**Crystals that contain tin: volume per atom, density of states near the Fermi level and density**

For 14 crystals that contain tin I have computed the volume per atom, density of states near the Fermi level and density with PBEsol, using VASP 6.6.1. The results are collected in the table below.

```
crystal      structure  volume per atom (Å³)  DOS within 0.2 eV of the Fermi level (states/eV per atom)  density (g/cm³)
Ni4CuAgSn2        R-3m                13.481                                                      0.525            9.910
CaGeSnPb5O2       Amm2                23.957                                                      0.290            9.007
AgSn              R-3m                21.088                                                      0.328            8.921
In2CuSn         P2_1/m                21.762                                                      0.400            7.857
Sn2O         CdI2 type                18.827                                                      0.430            7.451
Ni3Sn2P2          R-3m                15.142                                                      0.580            7.449
PtSnSe4           P2/m                23.750                                                      0.374            7.338
Co3GeSnS2         R-3m                13.998                                                      0.598            7.325
Zn3Sn2Te5         C2/m                25.814                                                      0.233            6.893
NbGeSnC           Pmm2                19.273                                                      0.544            6.381
CdSnAsN            R3m                20.966                                                      0.463            6.337
Sn7C             P-43m                29.272                                                      0.342            5.978
Ti2SnP        P6_3/mmc                17.526                                                      0.792            5.813
WSnS4             Cmmm                20.873                                                      0.454            5.712
```

No crystal in the table exceeds Sn7C in volume per atom (29.272 Å³), and none falls below Ni4CuAgSn2 (13.481 Å³). On the whole, crystals with a higher density of states near the Fermi level have a smaller volume per atom, although there are exceptions. I note an exception in Ti2SnP and Ni4CuAgSn2. Although Ti2SnP has a higher density of states near the Fermi level (0.792 states/eV per atom) than Ni4CuAgSn2 (0.525 states/eV per atom), its volume per atom of 17.526 Å³ is larger than the 13.481 Å³ found for Ni4CuAgSn2.